Formation energy, volume per atom and net spin moment per atom for a set of crystals of space group P6_222

The table lists 7 crystals of space group P6_222. For each one it gives the formation energy, volume per atom and net spin moment per atom. All values were calculated with PBE+U in VASP 6.6.1.

```json
[
  {"crystal": "EuPt2B", "formation energy (eV/atom)": -0.722, "volume per atom (Å³)": 17.5, "net moment per atom (μB)": 1.76},
  {"crystal": "CrAgGeO4", "formation energy (eV/atom)": -1.578, "volume per atom (Å³)": 15.2, "net moment per atom (μB)": 0.43},
  {"crystal": "CrCuGeO4", "formation energy (eV/atom)": -1.581, "volume per atom (Å³)": 16.9, "net moment per atom (μB)": 0.43},
  {"crystal": "NaMnAlO4", "formation energy (eV/atom)": -2.244, "volume per atom (Å³)": 15.6, "net moment per atom (μB)": 0.43},
  {"crystal": "LiFeGeO4", "formation energy (eV/atom)": -2.012, "volume per atom (Å³)": 15.8, "net moment per atom (μB)": 0.24},
  {"crystal": "NaCoGeO4", "formation energy (eV/atom)": -1.757, "volume per atom (Å³)": 15.5, "net moment per atom (μB)": 0.19},
  {"crystal": "MnAgGeO4", "formation energy (eV/atom)": -1.597, "volume per atom (Å³)": 13.4, "net moment per atom (μB)": 0.19}
]
```

The volume per atom ranges from 13.4 Å³ for MnAgGeO4 up to 17.5 Å³ for EuPt2B. Sort the crystals by net spin moment per atom, and the volume per atom mostly climbs along with it. CrAgGeO4 and LiFeGeO4 go against the trend. The net spin moment per atom is 0.43 μB for CrAgGeO4 and 0.24 μB for LiFeGeO4. But the volume per atom is 15.2 Å³ for CrAgGeO4 and 15.8 Å³ for LiFeGeO4, so it is smaller for CrAgGeO4.